This table holds surface energy and mean nearest-neighbour distance of 13 films with (110) faces that contain copper. Each value is a MACE-MPA-0 result from MACE.

| crystal | crystal structure | film | surface energy (J/m²) | mean nearest-neighbour distance (Å) |
|---|---|---|---|---|
| CoNi2Cu(110) | Pmm2 | 4.0 Å | 1.8 | 2.39 |
| CoNi2Cu3(110) | Pmmm | 4.1 Å | 1.6 | 2.45 |
| CoCu3(110) | P4/mmm | 3.5 Å | 1.6 | 2.41 |
| Al2CuRu(110) | Cmme | 6.4 Å | 1.6 | 2.53 |
| Al4Ni5Cu(110) | P4/mmm | 6.1 Å | 1.6 | 2.43 |
| Co2CuAg(110) | P4mm | 5.7 Å | 1.5 | 2.45 |
| Zn3Ni2Cu(110) | P4/mmm | 7.6 Å | 1.4 | 2.49 |
| Al2NiCu(110) | P4/mmm | 10.2 Å | 1.2 | 2.48 |
| CoCu2(110) | fluorite | 9.8 Å | 1.0 | 2.40 |
| AlCu2Au(110) | Pmmm | 6.6 Å | 0.8 | 2.60 |
| InCuTe2(110) | I-42d | 8.7 Å | 0.3 | 2.63 |
| TlCuSe2(110) | I-42d | 4.1 Å | 0.2 | 2.44 |
| CuBr(110) | zinc blende | 12.1 Å | 0.0 | 2.39 |

The surface energy ranges from 0.0 J/m² for CuBr(110) to 1.8 J/m² for CoNi2Cu(110). Across these crystals, mean nearest-neighbour distance does not follow surface energy in any clear way. Of the crystals listed, 5 contain nickel. For them the surface energy averages 1.5 J/m². The remaining crystals average 0.9 J/m².